# Calculated volume per atom and effective hole mass: crystals of three elements

Calculations with PW91 in SIESTA 5.4.2 gave volume per atom and effective hole mass for 9 crystals of three elements. The table collects the results. The column of mean atomic mass needs no calculation. The formula fixes it.

| crystal | structure | volume per atom (Å³) | hole mass (mₑ) | mean atomic mass (u) |
|---|---|---|---|---|
| AlAgTe2 | I-42d | 31.78 | 0.262 | 98 |
| RbAgCl2 | P-3m1 | 28.30 | 1.610 | 66 |
| Sr2TiO4 | I4/mmm | 13.93 | 1.465 | 41 |
| MgZn3O4 | Cm | 12.34 | 0.691 | 36 |
| MgZn2O3 | P6_3mc | 12.20 | 0.696 | 34 |
| ZrTiO4 | Cmmm | 11.84 | 1.982 | 34 |
| SiSn3O8 | Cmmm | 11.62 | 1.677 | 43 |
| TaCuO3 | R-3c | 11.28 | 2.853 | 58 |
| VAlO4 | I-4m2 | 10.43 | 1.937 | 24 |

At 2.853 mₑ, TaCuO3 has the largest effective hole mass in the table. At the other end stands AlAgTe2, with 0.262 mₑ. The table shows a tendency. As the volume per atom grows, the effective hole mass mostly falls. Compare RbAgCl2 with MgZn3O4. The volume per atom of RbAgCl2 is larger: 28.30 Å³ against 12.34 Å³. The effective hole mass of RbAgCl2 is larger: 1.610 mₑ against 0.691 mₑ.